### Maximum atomic spin moment and gap between filled and empty levels of point defects in crystals that contain fluorine

The table below holds maximum atomic spin moment and gap between filled and empty levels for 13 point defects in crystals that contain fluorine. All values were calculated with HSE06 using VASP. Relaxation was done separately, with PBEsol.

```
crystal   crystal structure                                         defect  max. spin moment of an atom (μB)  gap between filled and empty levels (eV)
CaF2               fluorite                     Gd-doped, cell of 24 atoms                               7.3                                     0.073
FeF2               P4_2/mnm                    F vacancy, cell of 23 atoms                               3.8                                     1.640
Mg3FeF8                Cmmm      F vacancy (site 1 of 3), cell of 23 atoms                               3.7                                     1.826
NaCoF4                 Cmmm                                        6.25% O                               3.3                                     3.103
Mg3NiF8                P2/m                                        12.5% O                               1.8                                     2.762
Na2CuF4              P2_1/c               O interstitial, cell of 29 atoms                               1.0                                     1.853
Cs2TiF6               P-3m1                                        8.33% O                               0.8                                     3.421
PaNa3F8              I4/mmm                                        12.5% O                               0.7                                     3.155
PbF2                   R-3m  25% Bi, −3% biaxial strain in the (111) plane                               0.6                                     0.822
SnPbF4               C222_1                     In-doped, cell of 24 atoms                               0.5                                     1.578
CsAs4F13                I-4                      O-doped, cell of 36 atoms                               0.3                                     2.402
LuSc2F9                Cmmm              Lu interstitial, cell of 25 atoms                               0.3                                     1.514
Li4NF                I4_1/a                    F vacancy, cell of 23 atoms                               0.0                                     0.807
```

Checked maximum atomic spin moment against gap between filled and empty levels: no clear connection in these data. Crystals that contain sodium: 3, mean gap between filled and empty levels 2.704 eV. All others: mean 1.685 eV.